The following values of mean nearest-neighbour distance, density and density of states near the Fermi level for 13 crystals that contain antimony are calculated, not measured. The calculations used PBEsol as implemented in VASP.

| crystal | mean nearest-neighbour distance (Å) | density (g/cm³) | DOS within 0.2 eV of the Fermi level (states/eV per atom) |
|---|---|---|---|
| Ni2AuSbO4 (P2/m) | 1.9550 | 8.3 | 0.58 |
| Sb2CS (R3m) | 2.3197 | 5.9 | 0.29 |
| Al3Sb2AsP4 (R3m) | 2.4291 | 3.5 | 0.25 |
| TiAlIn2SbAs3 (Cm) | 2.5400 | 5.1 | 0.39 |
| Rh2Sb (antifluorite) | 2.5819 | 10.3 | 0.41 |
| Cr2BiSb3 (Pm) | 2.6625 | 8.5 | 0.61 |
| Bi2Sb2P3I3 (Cm) | 2.7060 | 6.2 | 0.31 |
| VGaSb (P3_112) | 2.7150 | 8.1 | 0.70 |
| InSbTe2Se (C2) | 2.7517 | 6.2 | 0.18 |
| MgMnSb2 (P4/nmm) | 2.8394 | 6.2 | 0.54 |
| Ag6SiSb (Pmm2) | 2.8429 | 9.5 | 0.25 |
| BiSbTe2Se (Imm2) | 3.0320 | 7.4 | 0.65 |
| La3Sb2S (P-3m1) | 3.0904 | 6.3 | 0.37 |

In this table there is no clear relation between the density and the mean nearest-neighbour distance. In terms of mean nearest-neighbour distance, La3Sb2S comes top with 3.0904 Å and Ni2AuSbO4 bottom with 1.9550 Å.